Band gap, electron affinity and mean nearest-neighbour distance of films with (11-20) faces that contain oxygen

The table below gives band gap, electron affinity and mean nearest-neighbour distance for 11 films with (11-20) faces that contain oxygen, all calculated with r2SCAN using VASP 6.6.1.

\begin{tabular}{lrrrrr}
\hline
crystal & crystal structure & film & band gap (eV) & electron affinity (eV) & mean nearest-neighbour distance (Å) \\
\hline
KClO3(11-20) & R3m & 8.6 Å & 5.932 & 0.791 & 1.752 \\
NaLaO2(11-20) & R-3m & 7.2 Å & 2.912 & 0.932 & 2.268 \\
KBrO3(11-20) & R3m & 5.9 Å & 4.941 & 1.999 & 1.880 \\
MgO(11-20) & wurtzite & 9.9 Å & 3.784 & 2.099 & 1.932 \\
BaMgC2O6(11-20) & R-3m & 10.1 Å & 4.443 & 2.434 & 1.499 \\
ScAlO3(11-20) & R3c & 10.1 Å & 4.428 & 2.493 & 1.896 \\
GaAgO2(11-20) & R-3m & 6.0 Å & 1.212 & 4.306 & 1.933 \\
CdO(11-20) & wurtzite & 3.6 Å & 1.511 & 4.336 & 2.214 \\
SrGeTeO6(11-20) & P312 & 7.6 Å & 2.128 & 4.868 & 1.911 \\
GaInO3(11-20) & R3c & 10.5 Å & 1.942 & 5.293 & 1.940 \\
La2ZnNiO6(11-20) & R-3 & 8.2 Å & 0.742 & 5.571 & 1.972 \\
\hline
\end{tabular}

Crystals with a larger band gap mostly have a smaller mean nearest-neighbour distance, though not in every case. One case against the trend: for NaLaO2(11-20) the band gap is 2.912 eV and the mean nearest-neighbour distance is 2.268 Å, for GaAgO2(11-20) the band gap is 1.212 eV and the mean nearest-neighbour distance is 1.933 Å. The larger band gap here comes with the larger mean nearest-neighbour distance. BaMgC2O6(11-20) and ScAlO3(11-20) have nearly the same band gap (4.443 eV and 4.428 eV), but clearly different mean nearest-neighbour distances (1.499 Å and 1.896 Å).